Using UPET 0.3.1 with PET-OMAD-S, we calculated the elastic constant C12, formation energy and elastic constant C13 for 10 crystals that contain molybdenum. The table shows what came out.

| crystal | structure | C12 (GPa) | formation energy (eV/atom) | C13 (GPa) |
|---|---|---|---|---|
| TaWMo3As5 | P3m1 | 109.7 | −0.2671 | 168 |
| TaNb2MoC2 | P3m1 | 115.5 | −0.4839 | 141 |
| Ta2NbMoC2 | P3m1 | 120.8 | −0.5094 | 151 |
| Ti2Mo2CN | I-4m2 | 130.0 | −0.6994 | 136 |
| MoSiC2 | R3m | 132.3 | 0.2534 | 149 |
| Ta3ZnMo3Ge | R3 | 138.7 | −0.1383 | 151 |
| HfTi2Mo3N6 | P3m1 | 160.2 | −1.1077 | 215 |
| ZrTiMo4N6 | P-3m1 | 168.9 | −0.9317 | 199 |
| TaMoN | P3m1 | 179.0 | −0.6533 | 226 |
| Ru3Mo2 | P3m1 | 265.6 | 0.0868 | 183 |

The elastic constant C12 spans from 109.7 GPa for TaWMo3As5 to 265.6 GPa for Ru3Mo2. Crystals with a higher elastic constant C13 mostly have a higher elastic constant C12 as well. Not every pair fits. TaWMo3As5 has an elastic constant C13 of 168 GPa and Ti2Mo2CN one of 136 GPa, so the elastic constant C13 of TaWMo3As5 is higher, but the elastic constant C12 of TaWMo3As5 is lower: 109.7 GPa, compared with 130.0 GPa for Ti2Mo2CN.